For 6 films that contain sulfur, the work function and density of states near the Fermi level given below were obtained from WC calculations performed in GPAW 26.7.0. Structural relaxation preceded the calculations and was carried out with PBEsol.

<table>
<tr><th>crystal</th><th>crystal structure</th><th>film</th><th>work function (eV)</th><th>DOS within 0.2 eV of the Fermi level (states/eV per atom)</th></tr>
<tr><td>TlCu2S2(101)</td><td>I4/mmm</td><td>10.7 Å</td><td>5.306</td><td>0.5</td></tr>
<tr><td>V4GaS8(001)</td><td>F-43m</td><td>14.3 Å</td><td>5.182</td><td>0.6</td></tr>
<tr><td>IrCS4(010)</td><td>P2_1/c</td><td>8.5 Å</td><td>4.819</td><td>0.3</td></tr>
<tr><td>MnFeSeS(11-20)</td><td>R3m</td><td>5.2 Å</td><td>4.362</td><td>0.8</td></tr>
<tr><td>Ta2S2O3(010)</td><td>–</td><td>13 Å, S at the surface</td><td>4.326</td><td>0.3</td></tr>
<tr><td>Hf3W3S2O10(010)</td><td>–</td><td>10 Å, S at the surface</td><td>4.248</td><td>0.6</td></tr>
</table>

Within the present data, the work function gives no clear indication of the density of states near the Fermi level. TlCu2S2(101) has the largest work function in the table (5.306 eV), and Hf3W3S2O10(010) the smallest work function (4.248 eV). Although the work function of MnFeSeS(11-20) (4.362 eV) is close to that of Ta2S2O3(010) (4.326 eV), the density of states near the Fermi level is 0.8 states/eV per atom for MnFeSeS(11-20) and 0.3 states/eV per atom for Ta2S2O3(010).